## Maximum atomic spin moment and maximum gap near the Fermi level across a set of point defects in crystals that contain oxygen

For 7 point defects in crystals that contain oxygen we list here the maximum atomic spin moment and maximum gap near the Fermi level, which were obtained from calculations with r2SCAN+rVV10, carried out in the unnamed code. All structures had first been relaxed with HSE06, and the present calculations were carried out on these relaxed structures.

<table>
<tr><th>crystal</th><th>crystal structure</th><th>defect</th><th>max. spin moment of an atom (μB)</th><th>max. gap near the Fermi level (eV)</th></tr>
<tr><td>LiLa2FeO6</td><td>R-3</td><td>8.33% S</td><td>2.5</td><td>0.61</td></tr>
<tr><td>BaNi2As2O8</td><td>R-3</td><td>Ir-doped, cell of 52 atoms</td><td>1.7</td><td>1.09</td></tr>
<tr><td>LiRuBi2O6</td><td>P2_1/c</td><td>Sn-doped, cell of 40 atoms</td><td>1.6</td><td>0.35</td></tr>
<tr><td>AuPO4</td><td>C2/c</td><td>Sn-doped, cell of 36 atoms</td><td>0.5</td><td>1.14</td></tr>
<tr><td>TiO2</td><td>I4_1/amd</td><td>As-doped, cell of 30 atoms</td><td>0.4</td><td>0.94</td></tr>
<tr><td>BaAl2O4</td><td>P6_322</td><td>8.33% Pb</td><td>0.2</td><td>2.31</td></tr>
<tr><td>Sr2GeO4</td><td>Ama2</td><td>Y-doped, cell of 28 atoms</td><td>0.2</td><td>2.35</td></tr>
</table>

The maximum gap near the Fermi level and the maximum atomic spin moment tend to run in opposite directions: where the maximum gap near the Fermi level is larger, the maximum atomic spin moment is mostly smaller. The tendency does not hold everywhere. Compared with Sn-doped LiRuBi2O6, LiLa2FeO6 with 8.33% S has the larger maximum gap near the Fermi level (0.61 eV against 0.35 eV) but a maximum atomic spin moment that is larger, 2.5 μB against 1.6 μB. Among these crystals the maximum gap near the Fermi level is largest for Y-doped Sr2GeO4, at 2.35 eV, and smallest for Sn-doped LiRuBi2O6, at 0.35 eV.